Substitution energy and gap between filled and empty levels computed for beryllium-doped crystals

Calculations with PBEsol in VASP gave the substitution energy and gap between filled and empty levels of the 12 beryllium-doped crystals listed here.

| crystal | crystal structure | defect | substitution energy (eV) | gap between filled and empty levels (eV) |
|---|---|---|---|---|
| MgO2 | Pa-3 | Be-doped, cell of 48 atoms | 1.44 | 3.84 |
| Mg2CdSeS2 | Cmc2_1 | Be-doped, cell of 36 atoms | 1.09 | 2.26 |
| ZnTe | zinc blende | Be-doped, cell of 32 atoms | 0.20 | 1.36 |
| ZnO | wurtzite | Be-doped, cell of 36 atoms | -2.19 | 0.85 |
| MgGeAs2 | I-42d | Be-doped, cell of 40 atoms | 0.78 | 0.70 |
| PbSe | rock salt | Be-doped, cell of 32 atoms | 0.57 | 0.28 |
| Mg2Cd4TeSe5 | P3m1 | Be-doped, cell of 48 atoms | 1.53 | 0.26 |
| LiTaO3 | R3c | Be-doped, cell of 40 atoms | 1.47 | 0.00 |
| Al4BSbAs4 | Cm | Be-doped, cell of 30 atoms | 0.35 | 0.00 |
| ZnSnP2 | I-42d | Be-doped, cell of 32 atoms | 0.98 | 0.00 |
| B3AsP2 | Pmm2 | Be-doped, cell of 24 atoms | 1.01 | 0.00 |
| GaAl3As4 | P-43m | Be-doped, cell of 32 atoms | 0.86 | 0.00 |

No clear relation between the substitution energy and the gap between filled and empty levels appeared in this table. A mean gap between filled and empty levels of 1.76 eV was found for the 4 crystals that contain magnesium, compared with 0.31 eV for the remainder.